## Crystals of space group P4mm and their elastic constant C12 and shear modulus

This update covers 8 crystals of space group P4mm, with the elastic constant C12 and shear modulus of each calculated with PBEsol in VASP.

| crystal | C12 (GPa) | shear modulus (GPa) |
|---|---|---|
| Rb2Ca2SbAs | 5 | 10.74 |
| BaSrCu2S2F2 | 35 | 35.00 |
| CaTaNO2 | 77 | 61.35 |
| SrTaNO2 | 99 | 91.39 |
| GeSnO2 | 104 | 28.12 |
| Ti2CuAg | 111 | 61.87 |
| BaTaNO2 | 111 | 98.40 |
| NbPtIrRu | 132 | 118.09 |

The elastic constant C12 is highest for NbPtIrRu and lowest for Rb2Ca2SbAs, with values of 132 GPa and 5 GPa. On the whole, the elastic constant C12 follows the shear modulus upward, although some crystals may not fit the trend. Compare CaTaNO2 with GeSnO2. The shear modulus is higher for CaTaNO2 (61.35 GPa against 28.12 GPa), but the elastic constant C12 of CaTaNO2 is lower (77 GPa against 104 GPa). The series CaTaNO2 77 GPa, SrTaNO2 99 GPa, BaTaNO2 111 GPa changes one element down a group, and the elastic constant C12 goes up every time.